### Table of band gap and effective electron mass for crystals that contain selenium

The data set covers 7 crystals that contain selenium. Their band gap and effective electron mass are computed values, from PBE+D3 calculations run in VASP. The calculations use structures previously relaxed with a different method, PBEsol. The column giving mean atomic mass is obtained from each formula and is not an outcome of the calculations.

```
crystal,structure,band gap (eV),mean atomic mass (u),electron mass (mₑ)
ZnCdSe2O6,P2_1/c,3.397,43.2,0.662
Zn3CdSe4O12,P-1,3.481,40.8,0.659
La4SeSO12,C2,3.709,47.7,1.281
Cd5TeSe2S2,I-4m2,0.530,91.2,0.075
Zn2SeS,R3m,1.554,60.4,0.142
ZnCd3Se4O12,P-1,3.326,45.5,0.711
La2SeO6,C2/c,3.305,50.3,0.707
```

There is a broad tendency for a larger effective electron mass to go with a larger band gap. ZnCd3Se4O12 and Zn3CdSe4O12 go against this tendency. The effective electron mass of ZnCd3Se4O12 is larger (0.711 mₑ compared with 0.659 mₑ), but its band gap, at 3.326 eV, is smaller than the 3.481 eV of Zn3CdSe4O12. La4SeSO12 has the largest effective electron mass of all entries, at 1.281 mₑ. At the other end is Cd5TeSe2S2, with 0.075 mₑ.